## Calculated formation energy and mean nearest-neighbour distance of crystals of space group P-4m2

Here are the calculated formation energy and mean nearest-neighbour distance of 6 crystals of space group P-4m2. Method: PBE+D3, run in VASP 6.6.1. The mean atomic mass was not computed. It is taken from each formula.

| crystal | mean atomic mass (u) | formation energy (eV/atom) | mean nearest-neighbour distance (Å) |
|---|---|---|---|
| InAlSb2 | 96 | -0.126 | 2.73 |
| Cs2Sn2Br3Cl3 | 85 | -1.559 | 3.07 |
| SiGeSn2 | 85 | 0.098 | 2.64 |
| AlInAs2 | 73 | -0.350 | 2.52 |
| Zn2SeS | 60 | -0.783 | 2.37 |
| AlInP2 | 51 | -0.429 | 2.43 |

Crystals with a higher mean atomic mass mostly have a larger mean nearest-neighbour distance as well. InAlSb2 is an exception. Its mean atomic mass is higher than that of Cs2Sn2Br3Cl3 (96 u against 85 u), but its mean nearest-neighbour distance is smaller (2.73 Å against 3.07 Å). Across the table, the mean nearest-neighbour distance ranges from 2.37 Å for Zn2SeS to 3.07 Å for Cs2Sn2Br3Cl3.